Table of distance to the site's neighbours, change in volume per atom and maximum atomic spin moment for point defects in crystals that contain silicon

The values below were calculated, not measured. They cover distance to the site's neighbours, change in volume per atom and maximum atomic spin moment for 12 point defects in crystals that contain silicon and were obtained with PBEsol in VASP.

```
crystal    crystal structure                      defect  mean distance to neighbours (Å)  change in volume (%)  max. spin moment of an atom (μB)
SiCO4                   P2_1  Al-doped, cell of 24 atoms                           1.7474                15.877                               0.1
SnSiO4                C222_1   N-doped, cell of 24 atoms                           1.7650                -4.462                               0.6
SrSi6N8                 Imm2                     6.25% C                           1.7834                 0.867                               0.3
SiGeO4                Pmn2_1                     6.25% N                           1.8543                 0.800                               0.6
Zr2SiGeO8              P-4m2  Sb-doped, cell of 24 atoms                           1.9618                -4.215                               0.2
SiO2                    Fddd  Sb-doped, cell of 36 atoms                           1.9700                 2.649                               0.2
Hf2SiSnO8              I-4m2  In-doped, cell of 48 atoms                           2.0000                 2.368                               0.1
Y2Si2O7               P2_1/m  Bi-doped, cell of 44 atoms                           2.1062                 1.704                               0.2
Hf2Si3C5                P3m1   Y-doped, cell of 40 atoms                           2.2435                 0.989                               0.1
VNiSi           half-Heusler                    12.5% Fe                           2.3156                -0.534                               0.8
MnFe2Si              Heusler  Mg-doped, cell of 32 atoms                           2.4590                 0.586                               2.5
ScMnSi                 P-62m                    16.7% As                           2.6728                 0.242                               2.1
```

At the top of the range in change in volume per atom stood Al-doped SiCO4 with 15.877 %, and at the bottom N-doped SnSiO4 with -4.462 %. On the whole, a larger change in volume per atom went with a smaller maximum atomic spin moment in this table. Against this tendency, SiGeO4 with 6.25% N had a larger change in volume per atom than Sb-doped Zr2SiGeO8 (0.800 % and -4.215 %) but a larger maximum atomic spin moment (0.6 μB and 0.2 μB).